# A table of computed electron affinity and minimum direct gap for films that contain gallium

We calculated the electron affinity and minimum direct gap of 8 films that contain gallium with rev-vdW-DF2. The runs were done in VASP. The table below collects the results. We used structures relaxed previously with PBEsol.

```
crystal,crystal structure,film,electron affinity (eV),minimum direct gap (eV)
Ga2O3(0001),R-3c,6.7 Å,4.35,3.147
GaAlN2(11-20),P3m1,9.4 Å,3.77,2.275
Sc2GaN3(10-10),P-3m1,5.4 Å,3.58,2.051
GaAs(110),zinc blende,4.0 Å,3.90,1.696
LuGaO3(001),C2/m,17.9 Å,4.93,1.653
GaP(110),–,"10 Å, P at the surface",4.55,1.651
AlGa2As3(100),Imm2,10.1 Å,4.46,1.216
Y2ScGaN4(010),Cm,8.1 Å,3.10,0.591
```

No systematic dependence of the minimum direct gap on the electron affinity appears in these data. LuGaO3(001) has the largest electron affinity in the table, at 4.93 eV. Y2ScGaN4(010) has the smallest, at 3.10 eV. We separate the 3 crystals that contain nitrogen from the rest. Their mean electron affinity is 3.48 eV, against 4.44 eV for the others.